Formation energy, density and band gap of crystals that contain yttrium: calculated values

The table lists the formation energy, density and band gap of 10 crystals that contain yttrium, as calculated with revPBE in SIESTA.

```
crystal      structure  formation energy (eV/atom)  density (g/cm³)  band gap (eV)
Y3AlN4           P-43m                      -1.363            4.412           0.74
YZn2InSi2N6         P1                      -0.760            5.186           1.79
YNbO4             P2/c                      -3.092            5.343           3.29
YAl2InN4          Pmmm                      -0.665            5.521           0.71
YZn          CsCl type                      -0.402            5.533           0.00
YCu          CsCl type                      -0.198            5.996           0.00
Y3InN4            Pmmm                      -1.302            6.206           0.81
Y2MgNiAu          Cmmm                      -0.570            6.750           0.00
YRe2GeC           Cmcm                      -0.270           10.931           0.00
SrYIr4C4          F222                       0.063           11.218           0.00
```

Where the band gap is larger, the formation energy is mostly lower. Against the trend, a larger band gap is found for YZn2InSi2N6 than for Y3AlN4 (1.79 eV and 0.74 eV), whereas the formation energy of YZn2InSi2N6 is higher: -0.760 eV/atom, compared with -1.363 eV/atom. The lowest formation energy was calculated for YNbO4 and the highest for SrYIr4C4, with values of -3.092 eV/atom and 0.063 eV/atom respectively. The band gaps given by revPBE are usually smaller than measured values.